Below are the band gaps of 11 crystals that contain zinc. We calculated them with r2SCAN, using VASP 6.6.1. Before these calculations, each crystal structure had been relaxed with PBEsol. The mean atomic mass is not a calculated result. It follows directly from the formula.

| crystal | mean atomic mass (u) | band gap (eV) |
|---|---|---|
| MnZn4Ni3 (P4/mmm) | 61.6 | 0.00 |
| ZnFe3C (Pm-3m) | 49.0 | 0.00 |
| HfZn3 (P6_3/mmc) | 93.7 | 0.00 |
| TiZn2Ni (P4/mmm) | 59.3 | 0.00 |
| ZnCdO2 (Pmc2_1) | 52.4 | 0.45 |
| Zn4SO3 (Pm-3m) | 42.7 | 1.48 |
| Zn5Se2S3 (R3m) | 58.1 | 2.08 |
| Zn3CdS4 (P3m1) | 54.6 | 2.17 |
| Zn2SiO4 (spinel) | 31.8 | 3.27 |
| Ba2ZnWO6 (Fm-3m) | 62.0 | 3.37 |
| La2ZrZnO6 (R-3) | 53.0 | 4.32 |

With 52.4 u and 53.0 u, ZnCdO2 and La2ZrZnO6 are nearly level in mean atomic mass. In band gap they differ clearly: 0.45 eV against 4.32 eV. Do not look for a pattern between mean atomic mass and band gap here. The table shows none.